For each of 13 crystals of space group Pmm2, the following table gives the shear modulus, mean nearest-neighbour distance and longitudinal speed of sound as calculated with MACE-MPA-0 in MACE.

```
crystal        shear modulus (GPa)  mean nearest-neighbour distance (Å)  longitudinal speed of sound (km/s)
MnCd3Se4                        13                                 2.63                                 3.4
Zn5Pt3                          37                                 2.63                                 3.8
MnCd3S4                         15                                 2.50                                 4.1
GaIn3As3N                       22                                 2.45                                 4.1
Be3CdTe3Se                      32                                 2.43                                 4.5
Ba2LaInCu2O7                    44                                 2.17                                 4.8
TaCo8NiW2                      137                                 2.53                                 5.9
Li2TaNbO6                       53                                 1.94                                 5.9
Al8Co3NiCu3Pt                   60                                 2.50                                 5.9
MnFeCoNi5                       97                                 2.50                                 6.1
Mn2FeCo                        101                                 2.44                                 6.2
TiVSi2                          57                                 2.55                                 7.0
LiInSi2O6                       59                                 1.79                                 7.1
```

At the upper end of the range of shear modulus lies TaCo8NiW2 with 137 GPa, and at the lower end MnCd3Se4 with 13 GPa. In most cases, a higher shear modulus goes together with a higher longitudinal speed of sound. Compared with TiVSi2, TaCo8NiW2 has a higher shear modulus (137 GPa vs. 57 GPa) and still a lower longitudinal speed of sound (5.9 km/s vs. 7.0 km/s), contrary to the trend. A mean shear modulus of 99 GPa is found for the 4 entries that contain cobalt, while the remaining entries give 37 GPa. Calculations of this kind do not show whether all of these crystals can be made, and some of them exist only on paper.